### Computed mean nearest-neighbour distance and minimum direct gap, crystals of space group P-3m1

We calculate the mean nearest-neighbour distance and minimum direct gap of 16 crystals of space group P-3m1 with LDA, using SIESTA 5.4.2, and collect the results in the table below. The formula gives the mean atomic mass, so no calculation enters it.

```
crystal   mean atomic mass (u)  mean nearest-neighbour distance (Å)  minimum direct gap (eV)
MgAl2H8                      8                                 1.65                      4.4
BS                          21                                 1.83                      3.1
Sc2O3                       28                                 2.08                      3.9
K2PdC2                      42                                 2.08                      1.5
BSe                         45                                 1.89                      3.1
Y2O3                        45                                 2.24                      4.7
AlIn2N3                     50                                 2.19                      1.4
SrZn2P2                     56                                 2.54                      1.0
GaIn2N3                     57                                 2.23                      0.8
SrMg2As2                    57                                 2.75                      1.6
Al2Se3                      58                                 2.49                      1.1
ZrHfS4                      66                                 2.52                      1.2
WMoS4                       68                                 2.39                      1.6
BTe                         69                                 1.99                      2.5
SrZn2As2                    74                                 2.62                      0.5
Pb3SeS2                    127                                 2.96                      0.2
```

Most crystals that have a higher mean atomic mass also show a larger mean nearest-neighbour distance. One departure is seen for BTe, whose mean atomic mass of 69 u is higher than the 56 u of SrZn2P2, while its mean nearest-neighbour distance of 1.99 Å is smaller than the 2.54 Å of SrZn2P2. A further case is WMoS4, which has a higher mean atomic mass than SrMg2As2 (68 u and 57 u) but a mean nearest-neighbour distance that is smaller than the one for SrMg2As2 (2.39 Å versus 2.75 Å).